Here we look at 17 crystals of four elements. The table shows their volumes per atom. We calculated these values with MS2, using VASP 6.6.1. One column is different from the others. The mean atomic mass comes from the formula, not from the calculations.

| crystal | structure | mean atomic mass (u) | volume per atom (Å³) |
|---|---|---|---|
| Ge4SnPb4C | R3m | 125.00 | 28.454 |
| RbNdMgHg | F-43m | 113.65 | 34.320 |
| TaW2MoP4 | Amm2 | 96.06 | 14.601 |
| Si3Ge6SnPb2 | P31m | 87.76 | 25.673 |
| Ca2SnPBr3 | P4/mmm | 67.08 | 29.455 |
| HfTiCN | P4/mmm | 63.09 | 10.860 |
| Ti2TaMoSi4 | Pmm2 | 60.62 | 14.832 |
| Sr2HfRuO6 | P4/mmm | 55.08 | 12.946 |
| Ti3VW2N6 | Amm2 | 53.86 | 9.512 |
| TiW2Si2C5 | R3m | 53.18 | 11.787 |
| Ba2MnMoO6 | Fm-3m | 52.15 | 13.608 |
| TiAl2CoNi2 | Amm2 | 46.36 | 12.260 |
| Co2NiRuSi8 | C2/m | 41.86 | 13.171 |
| Si4GeSn2C5 | Pm | 40.20 | 13.139 |
| HfSi2SnO8 | I-4m2 | 40.11 | 10.628 |
| Ti2NbCN2 | P3m1 | 38.11 | 10.081 |
| HfSi2GeO8 | I-4m2 | 36.27 | 10.058 |

A pattern appears when we sort by mean atomic mass. As the mean atomic mass becomes higher, the volume per atom mostly becomes larger. Some crystals may break the pattern. Not every crystal follows this trend. Compare HfTiCN with Ba2MnMoO6. HfTiCN has the higher mean atomic mass of the two, 63.09 u against 52.15 u. Yet its volume per atom is smaller, 10.860 Å³ against 13.608 Å³. Likewise, Ti3VW2N6 and Si4GeSn2C5 do not fit the tendency. The mean atomic mass of Ti3VW2N6, 53.86 u, is higher than the 40.20 u of Si4GeSn2C5. Even so, Ti3VW2N6 has the smaller volume per atom. Its value is 9.512 Å³, while Si4GeSn2C5 has 13.139 Å³.

Not every crystal here has been made. Some exist only on paper, and calculations of this kind cannot tell us which ones can be.